Calculated with r2SCAN+D3(BJ) in VASP 6.6.1, the density, mean nearest-neighbour distance and band gap of 9 crystals that contain selenium are collected in the table below.

| crystal | density (g/cm³) | mean nearest-neighbour distance (Å) | band gap (eV) |
|---|---|---|---|
| TiSeS (P6_3mc) | 4.25 | 2.4561 | 0.00 |
| AlGa2In3Se3S3 (Cm) | 4.61 | 2.4755 | 1.27 |
| In4SeS3 (P3m1) | 4.83 | 2.5516 | 1.16 |
| GeSnSe2S2 (Pm) | 4.99 | 2.5126 | 0.58 |
| Ti2Nb2Te3Se5 (Pm) | 6.06 | 2.6247 | 0.00 |
| TiPtSe3S (P3m1) | 6.66 | 2.4899 | 0.00 |
| NbPtSe2S2 (P3m1) | 6.86 | 2.4772 | 0.00 |
| Hg4Te3Se (I-42m) | 7.85 | 2.7407 | 0.00 |
| BiSe (P-3m1) | 7.98 | 2.9234 | 0.00 |

Mean nearest-neighbour distance ranges from 2.4561 Å for TiSeS to 2.9234 Å for BiSe. As a rule, a larger mean nearest-neighbour distance goes with a higher density in this table, though not in every case. One exception is In4SeS3: its mean nearest-neighbour distance is larger than that of NbPtSe2S2 (2.5516 Å against 2.4772 Å), yet its density is lower (4.83 g/cm³ against 6.86 g/cm³).

Whether every crystal listed here can actually be made is not settled by these calculations. Some are known only on paper.